Calculations with SevenNet-0 in SevenNet were carried out for 13 point defects in crystals that contain titanium, and the resulting maximum shift of a host atom and defect formation energy are tabulated below.

```
crystal,crystal structure,defect,max. shift of a host atom (Å),defect formation energy (eV)
SrCaTi2O6,I-42m,"Ti vacancy, cell of 39 atoms",0.168,14.2
Ba2SrTi3O9,P4mm,"Ti vacancy (site 3 of 3), cell of 29 atoms",0.489,13.6
Ba2TiNbO6,P4/mmm,"Nb interstitial, cell of 31 atoms",0.586,6.5
ZrTi3Si8,C222,"Ti vacancy (10-fold site), cell of 35 atoms",0.113,3.1
ZrTi3Si4,Pm,"Ti vacancy (site 2 of 3), cell of 31 atoms",0.150,2.7
Ti2BrN2F,–,"N vacancy (site 2 of 2), sheet, cell of 23 atoms",0.186,2.4
TiSiC2,P3m1,"C vacancy (next to 3 Si and 1 Ti), −1.5% biaxial strain in the (0001) plane, cell of 31 atoms",0.229,2.2
TiSb2,I4/mcm,"Ti vacancy, cell of 23 atoms",0.149,1.7
ZrTiCoSi2,I-4m2,"Co-on-Si antisite, cell of 25 atoms",0.237,0.7
Zr2HfTiO8,P-42m,"Hf-on-Zr antisite, cell of 24 atoms",0.030,-0.6
Hf3Ti3N4O6,Amm2,"Hf-on-Ti antisite (next to 2 N and 4 O), cell of 48 atoms",0.125,-1.0
TiNbPb2O6,P4/mmm,"O interstitial, cell of 31 atoms",1.085,-2.0
ZrHfTiGeO8,I-4,"Zr-on-Ge antisite, cell of 60 atoms",0.206,-4.1
```

Sorting by the maximum shift of a host atom does not bring the defect formation energy into any recognisable order. The largest maximum shift of a host atom in the table is found for the O interstitial in TiNbPb2O6 (1.085 Å), the smallest for the Hf-on-Zr antisite in Zr2HfTiO8 (0.030 Å). Defect energies are given for neutral defects, with atoms exchanged with the pure elements.